For 16 crystals of space group P4/mmm, the mean nearest-neighbour distance and formation energy were computed with optB88-vdW. The program used was VASP 6.6.1. The table summarises the results. Unlike the other columns, the mean atomic mass does not come from the calculations but from the formula of each crystal.

| crystal | mean nearest-neighbour distance (Å) | mean atomic mass (u) | formation energy (eV/atom) |
|---|---|---|---|
| Ca2GaSbO6 | 2.0760 | 36.76 | -2.40 |
| Sr2GaSbO6 | 2.1121 | 46.27 | -2.47 |
| GaPb2SbO6 | 2.1283 | 70.19 | -1.59 |
| TaCrN2 | 2.1330 | 65.24 | -0.89 |
| Ba2GaSbO6 | 2.1670 | 56.21 | -2.42 |
| Hf3TiN4 | 2.1957 | 79.92 | -1.95 |
| TaNbN2 | 2.2177 | 75.47 | -1.05 |
| GaRh5P | 2.4855 | 87.89 | -0.37 |
| AlW | 2.7115 | 105.41 | 0.08 |
| InMo3 | 2.7547 | 100.67 | 0.28 |
| In2CuIr | 2.8349 | 121.35 | 0.06 |
| AuPd2Sn | 2.8534 | 132.13 | -0.34 |
| Nb3In | 2.8860 | 98.38 | -0.01 |
| Sn4TeSe2S | 2.9691 | 99.06 | -0.45 |
| Pb2SeS | 3.0502 | 131.36 | -0.65 |
| Tl2BrCl | 3.3924 | 131.03 | -1.13 |

When we compare mean atomic mass and formation energy, we find that the two tend to rise together: a higher mean atomic mass mostly goes with a higher formation energy. Not every crystal fits this picture. For Tl2BrCl the mean atomic mass is 131.03 u, which is higher than the 87.89 u of GaRh5P, but for GaRh5P the formation energy is -0.37 eV/atom, and that of Tl2BrCl, -1.13 eV/atom, is lower.

Another exception is found when AuPd2Sn is compared with InMo3. The mean atomic mass of AuPd2Sn is higher, at 132.13 u compared with 100.67 u for InMo3, but its formation energy of -0.34 eV/atom is lower than the value of 0.28 eV/atom for InMo3. Of the crystals in the table, 4 contain antimony. Their mean formation energy is -2.22 eV/atom, whereas the remaining crystals have a mean of -0.54 eV/atom.